### Mean nearest-neighbour distance, density of states near the Fermi level and surface energy for a set of films with (010) faces that contain silicon

For 11 films with (010) faces that contain silicon, the mean nearest-neighbour distance, density of states near the Fermi level and surface energy below were computed with PBE using the unnamed code.

\begin{tabular}{lrrrrr}
\hline
crystal & crystal structure & film & mean nearest-neighbour distance (Å) & DOS within 0.2 eV of the Fermi level (states/eV per atom) & surface energy (J/m²) \\
\hline
Si3Ge4SnPbC(010) & Cm & 7.8 Å & 2.273 & 0.30 & 0.533 \\
Si5GeC2(010) & Cm & 14.2 Å & 1.901 & 0.21 & 0.819 \\
TiSi(010) & Cmmm & 12.6 Å & 2.642 & 0.69 & 1.149 \\
NiPtSiGe(010) & P2\_1/m & 5.4 Å & 2.325 & 0.58 & 1.355 \\
Pd2SiGe(010) & Pmc2\_1 & 12.5 Å & 2.462 & 0.43 & 1.427 \\
Ni3PdSi4(010) & P2\_1/m & 3.4 Å & 2.217 & 0.62 & 1.573 \\
Pt2SiGe(010) & Pmc2\_1 & 18.3 Å & 2.429 & 0.39 & 1.585 \\
TiNbSiGe(010) & Cm & 7.2 Å & 2.598 & 0.77 & 1.663 \\
WMoSi2Ge2(010) & Cm & 8.2 Å & 2.594 & 0.62 & 2.223 \\
W2MoSi6(010) & Fmmm & 11.8 Å & 2.566 & 0.47 & 2.440 \\
NiIrSi2(010) & Pmc2\_1 & 17.9 Å & 2.333 & 0.32 & 2.592 \\
\hline
\end{tabular}

Crystals with a higher density of states near the Fermi level mostly have a larger mean nearest-neighbour distance as well. Compare Ni3PdSi4(010) and Pt2SiGe(010): the density of states near the Fermi level is 0.62 states/eV per atom against 0.39 states/eV per atom, so higher for Ni3PdSi4(010), but the mean nearest-neighbour distance of Ni3PdSi4(010), 2.217 Å, is smaller than the 2.429 Å of Pt2SiGe(010). NiPtSiGe(010) is another exception: its density of states near the Fermi level is higher than that of Pd2SiGe(010) (0.58 states/eV per atom against 0.43 states/eV per atom), yet its mean nearest-neighbour distance of 2.325 Å is smaller than the 2.462 Å of Pd2SiGe(010). The highest density of states near the Fermi level belongs to TiNbSiGe(010) (0.77 states/eV per atom), the lowest to Si5GeC2(010) (0.21 states/eV per atom).